Tabulated defect formation energy and maximum gap near the Fermi level for point defects in crystals that contain germanium

For 8 point defects in crystals that contain germanium, the defect formation energy and maximum gap near the Fermi level were computed with VASP using PBEsol. The values are collected in the table below.

| crystal | crystal structure | defect | defect formation energy (eV) | max. gap near the Fermi level (eV) |
|---|---|---|---|---|
| SiGe3 | P3m1 | Si-on-Ge antisite (site 3 of 6), cell of 32 atoms | 0.030 | 0.22 |
| Si2GeN4 | Pm | Ge-on-Si antisite (site 2 of 4), cell of 28 atoms | 2.334 | 3.59 |
| Ge3TeSeS | P3m1 | Te vacancy, cell of 23 atoms | 1.872 | 0.33 |
| Si3Ge3N8 | Pm | Ge vacancy (site 3 of 3), cell of 27 atoms | 9.282 | 2.45 |
| CsRbGe2Br6 | Pm | Ge interstitial, cell of 31 atoms | 1.350 | 1.72 |
| Ge3N4 | Fd-3m | Li interstitial, cell of 29 atoms | 2.367 | 1.82 |
| Mg2TiGeO6 | R3 | Ge-on-Mg antisite (site 2 of 2), cell of 40 atoms | 4.629 | 1.96 |
| SiGe2Sn | I-42d | Si-on-Ge antisite, −3% biaxial strain in the (001) plane, cell of 32 atoms | 0.063 | 0.24 |

No crystal in the table exceeds the Ge-on-Si antisite in Si2GeN4 in maximum gap near the Fermi level (3.59 eV), and none falls below the Si-on-Ge antisite in SiGe3 (0.22 eV). Broadly speaking, maximum gap near the Fermi level and defect formation energy move together: the crystals whose maximum gap near the Fermi level is larger mostly show a higher defect formation energy. The tendency is not without exceptions. Thus the Ge-on-Si antisite in Si2GeN4 has a larger maximum gap near the Fermi level than the Ge-on-Mg antisite in Mg2TiGeO6 (3.59 eV against 1.96 eV), yet its defect formation energy is lower: 2.334 eV compared with 4.629 eV. Splitting the table, one finds a mean maximum gap near the Fermi level of 2.62 eV among the 3 crystals that contain nitrogen and of 0.89 eV among the others. Defect energies in this section are for neutral defects, with atoms exchanged with the pure elements.